Table: distance to the site's neighbours and change in volume per atom for point defects in crystals that contain silicon

The following table gives the distance to the site's neighbours and change in volume per atom of 7 point defects in crystals that contain silicon. Every value in it was calculated with PET-OMat-S in UPET.

| crystal | crystal structure | defect | mean distance to neighbours (Å) | change in volume (%) |
|---|---|---|---|---|
| Ir4SiGe3 | R3 | Al-doped, cell of 32 atoms | 2.8309 | 0.06 |
| Ti2MoSi6 | C222 | Nb-doped, cell of 36 atoms | 2.6914 | 0.86 |
| Si3GeO8 | Immm | Bi-doped, cell of 36 atoms | 2.1078 | 7.15 |
| Si2Ge3Sn5 | R3m | 20% Al | 2.5744 | −4.73 |
| LaAu2Si2 | I4/mmm | Pt-doped, cell of 25 atoms | 2.5039 | −0.70 |
| Si3N4 | P6_3/m | 3.12% O | 1.8154 | −0.04 |
| SiGe | Cm | 8.33% Co | 2.2837 | −1.04 |

Here change in volume per atom and distance to the site's neighbours do not follow each other in any obvious way. If we sort the table by distance to the site's neighbours, Si3N4 with 3.12% O comes at one end with 1.8154 Å and Al-doped Ir4SiGe3 at the other with 2.8309 Å.